# Calculated ionisation energy, electron affinity and band gap for sheets that contain tellurium

The table below lists 7 sheets that contain tellurium with their ionisation energy, electron affinity and band gap. All of these values come from PBE+D3 calculations run in SIESTA 5.4.2. These calculations use structures that were relaxed with a different method, PBE+D3(BJ).

```
crystal             form  ionisation energy (eV)  electron affinity (eV)  band gap (eV)
Bi2Te3      single layer                    5.31                     4.2            1.1
Bi5SbTe8Se  single layer                    5.20                     4.3            0.9
Bi4Sb2Te9   single layer                    5.13                     4.2            0.9
InTe            2 layers                    4.99                     4.0            1.0
BiSb3Te6    single layer                    4.96                     4.1            0.9
Bi4AsTe4Cl  single layer                    4.85                     4.5            0.3
BiSbTe3         2 layers                    4.80                     4.3            0.5
```

The band gap and the ionisation energy mostly go up together here. Where the band gap is larger, the ionisation energy is usually higher too. One pair that breaks the pattern is InTe and Bi5SbTe8Se. The band gap of InTe is 1.0 eV and that of Bi5SbTe8Se is 0.9 eV, yet the ionisation energy of InTe, 4.99 eV, is lower than the 5.20 eV of Bi5SbTe8Se. The band gap is largest for Bi2Te3 (1.1 eV) and smallest for Bi4AsTe4Cl (0.3 eV).